### Band gaps across crystals of space group P4/mmm

Here we have 7 crystals of space group P4/mmm, and the table gives their band gaps as we calculate them with B3LYP in VASP. The geometry comes from another method: we relax each crystal structure with r2SCAN before computing anything else. Unlike the other columns, the mean atomic mass follows from the formula rather than from the calculations.

| crystal | mean atomic mass (u) | band gap (eV) |
|---|---|---|
| ScNbPb2O6 | 64.83 | 2.9 |
| Ba3Sr5Ti8O24 | 40.43 | 3.5 |
| BaCaTi2O6 | 36.91 | 3.6 |
| SrTi2PbO6 | 48.65 | 3.6 |
| La2ScAlO6 | 44.58 | 4.8 |
| ScTlF4 | 54.22 | 6.2 |
| CsKF2 | 52.50 | 7.2 |

If we scan the band gap column, CsKF2 comes out on top and ScNbPb2O6 ends up at the bottom. We find no clear link between band gap and mean atomic mass across this table. Averaging the band gap over the 3 crystals that contain titanium gives 3.6 eV. Over the remaining crystals it gives 5.3 eV.